Calculated minimum direct gap and mean nearest-neighbour distance of crystals that contain tellurium

We calculate the minimum direct gap and mean nearest-neighbour distance of 14 crystals that contain tellurium with WC, using SIESTA 5.4.2, and collect the values in the table below. The mean atomic mass in the table follows from the formula and is not a calculated result.

| crystal | minimum direct gap (eV) | mean atomic mass (u) | mean nearest-neighbour distance (Å) |
|---|---|---|---|
| HgZnTe2 (R3m) | 0.275 | 130.3 | 2.6845 |
| Pb3Te2Se (I4/mmm) | 0.421 | 159.3 | 3.1279 |
| Pb3TeSeS (P3m1) | 0.489 | 143.4 | 3.0560 |
| HgPbTeSe (P3m1) | 0.682 | 153.6 | 2.8000 |
| Mg3HgTe2S2 (P3m1) | 0.714 | 74.1 | 2.5724 |
| PtTeS (F-43m) | 0.758 | 118.2 | 2.4963 |
| VCu3Te4 (P-43m) | 0.919 | 94.0 | 2.5461 |
| PbTe (P6_3/mmc) | 1.081 | 167.4 | 3.1482 |
| CdPbTeSe (P3m1) | 1.206 | 131.5 | 2.7941 |
| ZnTe (zinc blende) | 1.241 | 96.5 | 2.6545 |
| Zn5TeSeS3 (Imm2) | 1.311 | 63.0 | 2.3770 |
| RbBiTe2 (P6_3/mmc) | 1.327 | 137.4 | 3.2750 |
| MgZnTe2 (R3m) | 1.618 | 86.2 | 2.6813 |
| Mg5Cd3Te8 (P222) | 1.767 | 92.5 | 2.7908 |

In general, the mean atomic mass rises with the mean nearest-neighbour distance, although not in every case. The tendency does not hold between MgZnTe2 and PtTeS: the mean nearest-neighbour distance is 2.6813 Å for MgZnTe2 and 2.4963 Å for PtTeS, but the mean atomic mass is 86.2 u for MgZnTe2 and 118.2 u for PtTeS, so MgZnTe2 has the lower mean atomic mass. For HgZnTe2 and MgZnTe2, the mean atomic mass differs clearly (130.3 u and 86.2 u), although the mean nearest-neighbour distance is nearly the same (2.6845 Å and 2.6813 Å). The mean nearest-neighbour distance ranges from 2.3770 Å for Zn5TeSeS3 to 3.2750 Å for RbBiTe2.